Computed distance to the site's neighbours and change in volume per atom for sulfur-doped crystals

The following table contains the distance to the site's neighbours and change in volume per atom of 10 sulfur-doped crystals. These values were obtained by calculation with MACE-MPA-0, run in MACE 0.3.16.

| crystal | crystal structure | defect | mean distance to neighbours (Å) | change in volume (%) |
|---|---|---|---|---|
| BaIF | P4/nmm | S-doped, cell of 24 atoms | 2.9242 | 4.23 |
| InN | Cmc2_1 | S-doped, −2.25% biaxial strain in the (11-20) plane, cell of 32 atoms | 2.5308 | 2.40 |
| YSc2N3 | Immm | S-doped, cell of 30 atoms | 2.5112 | 2.56 |
| Sc4InN5 | R-3m | S-doped, cell of 30 atoms | 2.5016 | 3.48 |
| Hf5C3N2 | R-3m | S-doped, cell of 30 atoms | 2.4769 | 1.98 |
| HfN | rock salt | S-doped, cell of 32 atoms | 2.4194 | 2.48 |
| Al2CuO4 | spinel | S-doped, cell of 28 atoms | 2.2669 | 3.41 |
| Al2GaN3 | C222 | S-doped, cell of 24 atoms | 2.2536 | 5.85 |
| CuBr | zinc blende | S-doped, cell of 32 atoms | 2.1924 | −1.37 |
| Ba2LaCu3O7 | Pmmm | S-doped, cell of 26 atoms | 2.1424 | 4.54 |

Within this table, the change in volume per atom showed no consistent dependence on the distance to the site's neighbours. No crystal in the table exceeded S-doped Al2GaN3 in change in volume per atom (5.85 %), and none fell below S-doped CuBr (−1.37 %).